Crystals of three elements: mean nearest-neighbour distance, density and formation energy

Below are the mean nearest-neighbour distance, density and formation energy for 11 crystals of three elements, calculated with r2SCAN as implemented in VASP. The mean atomic mass in the table is not a calculated result but follows directly from the formula.

```
crystal   structure  mean nearest-neighbour distance (Å)  density (g/cm³)  formation energy (eV/atom)  mean atomic mass (u)
RbNaH2       P4/mmm                                2.777            2.139                     -0.1620                    28
MgZnO2         P3m1                                1.971            4.272                     -2.2969                    30
Nb3VO8         Cmmm                                2.000            5.516                     -2.8611                    38
Cd2As2O7       C2/m                                1.790            5.287                     -1.4384                    44
Ga2AsP       Pmn2_1                                2.380            4.752                     -0.4821                    61
Al3Sb2As       Cmcm                                2.702            5.106                     -0.0763                    67
Ga5As4P         R3m                                2.422            5.079                     -0.4648                    68
Li2GaAu       F-43m                                2.669            7.957                     -0.5490                    70
WSiC           I4mm                                2.148            9.799                      0.5321                    75
GaInSe3    P6_3/mmc                                2.598            5.615                     -0.5057                    84
PtW2Ge5      P4/mmm                                2.744           12.059                      0.5934                   116
```

On the whole, a larger mean nearest-neighbour distance goes along with a higher formation energy in this set. One pair that goes against the trend is Li2GaAu and WSiC. The mean nearest-neighbour distance is 2.669 Å for Li2GaAu and 2.148 Å for WSiC, while the formation energy is -0.5490 eV/atom and 0.5321 eV/atom, so the formation energy of Li2GaAu is lower despite its larger mean nearest-neighbour distance.